**A look at bulk modulus, Poisson's ratio and band gap across crystals that contain magnesium**

We calculated bulk modulus, Poisson's ratio and band gap for 6 crystals that contain magnesium with PBE, using VASP 6.6.1, and put the results in the table below.

```
crystal       structure  bulk modulus (GPa)  Poisson's ratio  band gap (eV)
MgTiGeSnO6           R3               102.1           0.2678          1.178
MgS2               R-3m                58.1           0.3486          0.976
Mg3Sn2PbSe6        C2/m                54.1           0.2774          0.546
MgPd3        Cu3Au type               130.3           0.3624          0.000
MgAgP              Pnma                77.9           0.3964          0.000
MgCdAg2         Heusler                70.8           0.3661          0.000
```

Poisson's ratio and band gap mostly pull in opposite directions in this table. MgS2 and Mg3Sn2PbSe6 don't follow the trend. The Poisson's ratio of MgS2 is 0.3486, that of Mg3Sn2PbSe6 0.2774, yet MgS2 has the larger band gap: 0.976 eV against 0.546 eV.